## Films that contain silicon: minimum direct gap and ionisation energy

The minimum direct gap and ionisation energy below are computed values. We got them with LDA in SIESTA, for 7 films that contain silicon. Before these runs, the structures had already been relaxed, using PBEsol.

```
crystal	crystal structure	film	minimum direct gap (eV)	ionisation energy (eV)
HfSiC2(11-20)	R3m	6.6 Å	0.8	3.9
NaSi2N3(110)	Cmc2_1	4.8 Å	3.3	4.3
Si5Ge(100)	I-4m2	3.9 Å, H-capped	2.0	5.1
SiC(10-10)	P6_3mc	8.0 Å, H-capped	2.7	5.2
ZnSiN2(11-20)	R3m	6.1 Å	1.6	5.8
Si2CN4(100)	Aea2	8.3 Å	3.6	6.8
SiO2(0001)	P3_221	9.1 Å	3.8	8.7
```

For the minimum direct gap, the two ends are SiO2(0001) at 3.8 eV and HfSiC2(11-20) at 0.8 eV. Now compare the ionisation energy with the minimum direct gap. A higher ionisation energy mostly comes with a larger minimum direct gap. Here's an exception. The ionisation energy of ZnSiN2(11-20), 5.8 eV, is higher than the 4.3 eV of NaSi2N3(110). Even so, the minimum direct gap of ZnSiN2(11-20) is smaller: 1.6 eV, where NaSi2N3(110) has 3.3 eV.